The electron affinity and band gap shown for these 9 films that contain nitrogen are calculated values, obtained with r2SCAN in VASP. All geometries had first been relaxed with PBEsol, a different method from the one used here.

| crystal | crystal structure | film | electron affinity (eV) | band gap (eV) |
|---|---|---|---|---|
| GaInAsN(11-20) | – | 7 Å, As at the surface | 4.4 | 0.230 |
| ScN(001) | rock salt | 8.9 Å | 3.2 | 0.394 |
| Al2GaN3(110) | – | 9 Å, Ga at the surface | 4.1 | 0.644 |
| Al5AsP2N2(11-20) | R3m | 5.4 Å | 4.5 | 0.849 |
| Li4NCl(11-20) | R-3m | 3.6 Å | 1.6 | 1.113 |
| Li2ZrN2(10-11) | P-3m1 | 10.0 Å | 2.0 | 1.563 |
| Sc3AlInN5(010) | Cm | 8.9 Å | 2.2 | 1.980 |
| Li4PC2N3(110) | Amm2 | 8.0 Å | 1.7 | 3.360 |
| BaCSNCl(010) | P2_1/m | 9.1 Å | 1.5 | 4.429 |

Of all the crystals listed, Al5AsP2N2(11-20) has the largest electron affinity (4.5 eV) and BaCSNCl(010) the smallest electron affinity (1.5 eV). Crystals with a larger band gap tend to have a smaller electron affinity. The rule does not hold for every pair. Al5AsP2N2(11-20) has a larger band gap than ScN(001) (0.849 eV against 0.394 eV), yet a larger electron affinity (4.5 eV against 3.2 eV).